**Density of states near the Fermi level and formation energy for crystals that contain carbon**

Below you will find 10 crystals that contain carbon. Their density of states near the Fermi level and formation energy were computed with r2SCAN in VASP.

```
crystal,DOS within 0.2 eV of the Fermi level (states/eV per atom),formation energy (eV/atom)
Ca3Hf3Cd2C2 (P-4m2),0.76,-0.1442
Hf2TiC3 (P-3m1),0.12,-1.0986
HfWC2 (P-6m2),0.30,-0.4207
VSiC2 (P6_3mc),0.45,-0.0470
HfTa2NbC4 (R3m),0.28,-0.8526
AuPd5C2 (C2),0.31,0.2421
AlWCO (P3m1),0.42,-0.8038
Nb2AlCN2 (I4mm),0.27,-0.9980
Ti4ZnSiC2 (P-6m2),0.42,-0.7750
Y2Re4SiGeC2 (Amm2),0.47,-0.4715
```

Ca3Hf3Cd2C2 comes out on top in density of states near the Fermi level, at 0.76 states/eV per atom, while Hf2TiC3 sits at the bottom with 0.12 states/eV per atom. On the whole, a higher density of states near the Fermi level goes with a higher formation energy in this table. Expect some exceptions. The tendency does not hold for Y2Re4SiGeC2 and AuPd5C2. The density of states near the Fermi level of Y2Re4SiGeC2 is 0.47 states/eV per atom and that of AuPd5C2 is 0.31 states/eV per atom, but the formation energy of Y2Re4SiGeC2 (-0.4715 eV/atom) is lower than that of AuPd5C2 (0.2421 eV/atom). Likewise, AlWCO and HfWC2 do not follow the pattern. Although the density of states near the Fermi level of AlWCO (0.42 states/eV per atom) is higher than that of HfWC2 (0.30 states/eV per atom), the formation energy of AlWCO (-0.8038 eV/atom) is lower than that of HfWC2 (-0.4207 eV/atom).